## Films with (100) faces: electron affinity, band gap and ionisation energy

The 9 films with (100) faces in this table are compared by electron affinity, band gap and ionisation energy. The calculations used RPBE and were run in GPAW 26.7.0. All calculations used structures previously relaxed with PBEsol.

```
crystal,crystal structure,film,electron affinity (eV),band gap (eV),ionisation energy (eV)
HfO2(100),P4_2/nmc,8.9 Å,1.66,3.210,4.87
GaIn2P3(100),Imm2,8.1 Å,3.81,1.397,5.21
SiO2(100),Pna2_1,5.1 Å,2.50,5.759,8.26
Ga2O3(100),C2/m,6.0 Å,4.74,2.292,7.04
Sn2SeS(100),Pmn2_1,4.1 Å,3.82,0.928,4.74
Zn4CdSe4S(100),Imm2,6.0 Å,3.53,2.083,5.62
AlFeF5(100),Immm,3.6 Å,4.05,0.708,4.76
Li2GeO3(100),Cmc2_1,14.4 Å,2.15,3.910,6.06
In2SeS(100),Pmn2_1,8.1 Å,4.29,1.041,5.33
```

Of the crystals listed, SiO2(100) has the largest band gap, 5.759 eV, and AlFeF5(100) has the smallest, 0.708 eV. With some exceptions, the crystals with larger band gaps are also those with higher ionisation energies. The tendency does not hold for HfO2(100) and Zn4CdSe4S(100). The band gap of HfO2(100), 3.210 eV, is larger than that of Zn4CdSe4S(100), 2.083 eV, but its ionisation energy, 4.87 eV, is lower than the 5.62 eV of Zn4CdSe4S(100).